Crystals that contain yttrium and their minimum direct gaps

We calculated the minimum direct gaps of 9 crystals that contain yttrium with HSE06. The runs were done in VASP 6.6.1. The table shows the results. The crystal structures were relaxed beforehand with a different method, r2SCAN. The mean atomic mass comes from the formula, not from the calculations.

```
crystal            mean atomic mass (u)  minimum direct gap (eV)
YAgSe2 (P3m1)                     88.68                     2.66
LaLu2YO6 (P4/mmm)                 67.38                     2.97
YInN2 (C2/m)                      57.94                     2.44
LuYO3 (R-3c)                      62.37                     4.84
YN (P6_3/mmc)                     51.46                     2.00
Y2Si2O7 (Fd-3m)                   31.45                     6.86
YSc4AlN6 (P2/m)                   31.65                     1.18
YV2AlO8 (I-4)                     28.81                     3.59
Y3ScO6 (R-3)                      40.77                     6.20
```

The mean atomic mass and the minimum direct gap show no clear relation in this table.

Calculations like these cannot tell whether every crystal here can be made. Some are known only on paper.